Computed outward shift of the neighbours, maximum shift of a host atom and maximum gap near the Fermi level, point defects in crystals that contain arsenic

For each of 9 point defects in crystals that contain arsenic, the outward shift of the neighbours, maximum shift of a host atom and maximum gap near the Fermi level were calculated with PBE using VASP 6.6.1 and are given in the table below.

```
crystal	crystal structure	defect	mean outward shift of neighbours (Å)	max. shift of a host atom (Å)	max. gap near the Fermi level (eV)
Al2GaSb2As	Pm	Al-on-Ga antisite (next to 3 As and 1 Sb), cell of 24 atoms	-0.010	0.01	0.50
Ga6AsP5	Pmm2	As-on-P antisite (site 3 of 3), cell of 24 atoms	0.064	0.07	1.24
LiMgAs	half-Heusler	Li-on-Mg antisite, cell of 48 atoms	0.009	0.08	1.39
Al2InAs2P	Imm2	Al-on-As antisite (next to 4 Al), cell of 30 atoms	0.090	0.11	0.66
Al2In2Sb3As	Pmm2	As-on-Al antisite (next to 2 As and 2 Sb), cell of 32 atoms	0.101	0.25	0.40
Al5AsP4	I-4	As vacancy, cell of 39 atoms	-0.234	0.25	1.38
Ga2AsP	P-4m2	As vacancy, +1% biaxial strain in the (001) plane, cell of 31 atoms	-0.248	0.32	0.26
In2AsP	R3m	As vacancy, +3% biaxial strain in the (0001) plane, cell of 27 atoms	-0.143	0.34	0.40
Al3SbAs2	P3m1	Al vacancy (site 3 of 6), cell of 35 atoms	-0.229	0.58	0.29
```

Sorting by maximum shift of a host atom shows a tendency: a larger maximum shift of a host atom is usually paired with a smaller maximum gap near the Fermi level. Compare the As vacancy in Al5AsP4 and the Al-on-Ga antisite in Al2GaSb2As. The maximum shift of a host atom is 0.25 Å for the As vacancy in Al5AsP4 and 0.01 Å for the Al-on-Ga antisite in Al2GaSb2As, and the maximum gap near the Fermi level is 1.38 eV for the As vacancy in Al5AsP4 and 0.50 eV for the Al-on-Ga antisite in Al2GaSb2As. The crystal with the larger maximum shift of a host atom thus has the larger maximum gap near the Fermi level, against the tendency.

The maximum gap near the Fermi level is largest for the Li-on-Mg antisite in LiMgAs, at 1.39 eV, and smallest for the As vacancy in Ga2AsP, at 0.26 eV. Mean maximum gap near the Fermi level: 0.40 eV for the 3 crystals that contain antimony, 0.89 eV for the rest.